For 14 crystals of space group Pm-3n, I calculated the longitudinal speed of sound, elastic constant C11, lattice parameter a and Grüneisen parameter with PET-OMAD-S in UPET 0.3.1, and the results are in the table below.

```
crystal  longitudinal speed of sound (km/s)  C11 (GPa)  a (Å)  Grüneisen parameter at 300 K
V3Ge                                  6.103     281.95  4.702                          1.82
V3Au                                  5.249     339.51  4.805                          1.84
W3Si                                  5.200     517.52  4.902                          1.81
Nb3Sb                                 5.467     301.23  5.239                          1.83
Nb3Rh                                 5.431     320.34  5.110                          1.70
Zr3Au                                 4.533     221.42  5.445                          1.63
Hf3Ge                                 3.709     218.85  5.377                          1.51
Al3Pt                                 5.101     196.80  4.941                          2.89
Cr3Sn                                 6.338     371.96  4.729                          2.02
GaMo3                                 6.267     444.12  4.910                          1.73
Zr3Hg                                 4.399     212.65  5.516                          1.65
AlMo3                                 6.790     454.64  4.919                          1.66
Cr3Si                                 8.124     480.43  4.465                          1.56
Ti3Pt                                 5.242     247.31  4.979                          1.68
```

Of all the crystals here, Cr3Si has the highest longitudinal speed of sound (8.124 km/s) and Hf3Ge the lowest (3.709 km/s). On the whole, the elastic constant C11 rises with the longitudinal speed of sound in this table. Against this, V3Ge has a higher longitudinal speed of sound than W3Si (6.103 km/s against 5.200 km/s), while its elastic constant C11 is lower: 281.95 GPa against 517.52 GPa. Although V3Au and W3Si are nearly matched in longitudinal speed of sound (5.249 km/s and 5.200 km/s), their elastic constant C11 is quite different, 339.51 GPa for V3Au and 517.52 GPa for W3Si.